Here we look at 8 crystals that contain lutetium. For each one, PBEsol calculations in VASP gave the formation energy, entropy at 298 K and Grüneisen parameter shown in the table.

| crystal | formation energy (eV/atom) | entropy at 298 K (J/(K·mol of atoms)) | Grüneisen parameter at 300 K |
|---|---|---|---|
| Lu2YB6 (R-3m) | -0.70 | 16.21 | 1.2 |
| LuHf2B6 (R-3m) | -0.99 | 14.51 | 1.3 |
| RbLuSe2 (R-3m) | -1.68 | 42.70 | 1.3 |
| LuTlSe2 (R-3m) | -1.30 | 46.73 | 1.6 |
| LuAl3 (Cu3Au type) | -0.44 | 27.78 | 1.6 |
| Lu3YNi4Sb4 (P-43m) | -0.91 | 35.20 | 1.7 |
| LuN (rock salt) | -2.07 | 23.46 | 1.7 |
| LuTiRu2 (Heusler) | -0.49 | 33.13 | 1.8 |

Sorting by entropy at 298 K does not sort the crystals by formation energy in any clear way, so the two seem unrelated in this table. Start with the extremes: the formation energy is highest for LuAl3, at -0.44 eV/atom, and lowest for LuN, at -2.07 eV/atom.